## Density and mean nearest-neighbour distance of crystals of three elements, calculated values

The table lists the density and mean nearest-neighbour distance of 17 crystals of three elements, calculated with PBEsol in VASP 6.6.1. The column of mean atomic mass is determined by the formula, not by the calculations.

| crystal | structure | density (g/cm³) | mean atomic mass (u) | mean nearest-neighbour distance (Å) |
|---|---|---|---|---|
| Si3Ge11Sn2 | Pm | 4.93 | 70 | 2.451 |
| MoTe3O12 | Pmmm | 5.09 | 42 | 1.892 |
| Mn2CrSi | Heusler | 7.44 | 47 | 2.396 |
| AgAu5Sn6 | P-3m1 | 11.11 | 150 | 2.804 |
| TaGa2Ni | I4/mmm | 10.95 | 95 | 2.685 |
| FeNi2Re | Pmmm | 12.91 | 90 | 2.464 |
| GeSnO4 | Pmma | 5.80 | 43 | 1.930 |
| Ru3OsP8 | C2/m | 7.14 | 62 | 2.272 |
| Al6Ni5Pd | C2/m | 6.39 | 47 | 2.481 |
| Y7GaN8 | P-6m2 | 5.16 | 50 | 2.257 |
| Nb2VN3 | P-3m1 | 7.85 | 46 | 2.126 |
| ZrHf3N4 | C2/m | 12.38 | 85 | 2.239 |
| Sn4Se3S5 | R3m | 4.95 | 73 | 2.608 |
| B7AsN6 | I-4m2 | 3.91 | 17 | 1.621 |
| InAuTe2 | P3m1 | 7.17 | 142 | 2.749 |
| Sr3Al2Si2 | Immm | 3.26 | 53 | 2.857 |
| CoNi6Pd | R-3m | 9.69 | 65 | 2.371 |

The mean nearest-neighbour distance spans from 1.621 Å for B7AsN6 to 2.857 Å for Sr3Al2Si2. Crystals with a larger mean nearest-neighbour distance tend to have a higher mean atomic mass as well. Compared with ZrHf3N4, Al6Ni5Pd has a larger mean nearest-neighbour distance (2.481 Å against 2.239 Å) but a lower mean atomic mass (47 u against 85 u), contrary to the trend.